## Calculated electron affinity and minimum direct gap for films that contain indium

Below are the electron affinity and minimum direct gap of 12 films that contain indium. Each value was computed with LDA in CP2K. Before these calculations, the structures had been relaxed with a different method, PBEsol.

```
crystal             crystal structure    film  electron affinity (eV)  minimum direct gap (eV)
GaInO3(0001)                      R-3   9.4 Å                     5.1                    1.813
InAgS2(11-20)                    P3m1   6.1 Å                     4.9                    1.063
InTlS2(11-20)                    R-3m   7.7 Å                     4.8                    0.828
GaInSe2(100)                   Pmn2_1   4.0 Å                     4.7                    1.109
GaInSb2(11-20)                   P3m1   6.7 Å                     4.6                    0.901
Al4InAs2P3(100)                  Imm2   8.0 Å                     4.4                    1.501
Al4InSb5(11-20)                   R3m   8.8 Å                     4.3                    1.161
InTlTe2(101)                   I4/mcm   5.4 Å                     4.2                    0.822
Al2Ga2InSb5(11-20)                R3m   8.8 Å                     4.2                    1.038
AlGaInSb2P(110)                C222_1  17.2 Å                     3.9                    0.759
La2ScInO6(010)                 P2_1/c  11.3 Å                     3.2                    2.669
Y2Sc2InN5(010)                   Immm   4.7 Å                     3.0                    0.978
```

GaInO3(0001) has the largest electron affinity in the table (5.1 eV). The smallest electron affinity is found for Y2Sc2InN5(010) (3.0 eV). Knowing the minimum direct gap of a crystal in this table does not allow a useful estimate of its electron affinity.